Elastic constant C11, Young's modulus and mean nearest-neighbour distance of crystals of space group R-3m

All of the numbers in the following table come from calculations with PBEsol, run in the unnamed plane-wave code. They give the elastic constant C11, Young's modulus and mean nearest-neighbour distance of 18 crystals of space group R-3m.

| crystal | C11 (GPa) | Young's modulus (GPa) | mean nearest-neighbour distance (Å) |
|---|---|---|---|
| K4BrCl3 | 29.53 | 24.1 | 3.1472 |
| InCu3O2 | 76.61 | 27.9 | 1.9363 |
| MgAl | 85.18 | 63.8 | 2.9891 |
| La2Mg17 | 78.62 | 69.2 | 3.0270 |
| Mg3ZnC4N8 | 148.23 | 75.8 | 1.4688 |
| Sc2TeSe | 124.16 | 96.7 | 2.7333 |
| NaCrS2 | 139.76 | 97.6 | 2.5055 |
| Pt4GeTe5 | 165.16 | 107.0 | 2.7548 |
| Y2Ni3S2 | 147.19 | 111.1 | 2.3468 |
| AlInAu2O4 | 205.70 | 126.7 | 2.0419 |
| TiTaSi2 | 211.38 | 129.9 | 2.5224 |
| Sc2Ni3S2 | 175.35 | 131.2 | 2.2965 |
| Ti3Co4Rh | 336.29 | 163.7 | 2.3825 |
| Mg2Ni3B | 286.11 | 211.7 | 2.3095 |
| LiTiO2 | 331.03 | 221.5 | 2.0534 |
| YHfC2 | 325.71 | 287.4 | 2.3622 |
| Pt3Ru2 | 548.34 | 323.3 | 2.6586 |
| TiMo2B6 | 625.40 | 477.8 | 1.9409 |

Of all the crystals listed, TiMo2B6 has the highest Young's modulus (477.8 GPa) and K4BrCl3 the lowest (24.1 GPa). There is a clear trend between the Young's modulus and the elastic constant C11. On the whole, the crystals with a higher Young's modulus also show a higher elastic constant C11.

We should not expect the rule to hold for every pair. For NaCrS2 and Mg3ZnC4N8, the Young's modulus values are 97.6 GPa and 75.8 GPa, so NaCrS2 has the higher one, but the elastic constant C11 values are 139.76 GPa and 148.23 GPa, and the elastic constant C11 of NaCrS2 is lower. We see the same kind of exception when we compare YHfC2 with Ti3Co4Rh. The Young's modulus of YHfC2 is higher, 287.4 GPa rather than 163.7 GPa, but its elastic constant C11 is lower, with 325.71 GPa for YHfC2 and 336.29 GPa for Ti3Co4Rh. The mean Young's modulus is 248.2 GPa for the 4 crystals that contain titanium and 125.2 GPa for the crystals that remain.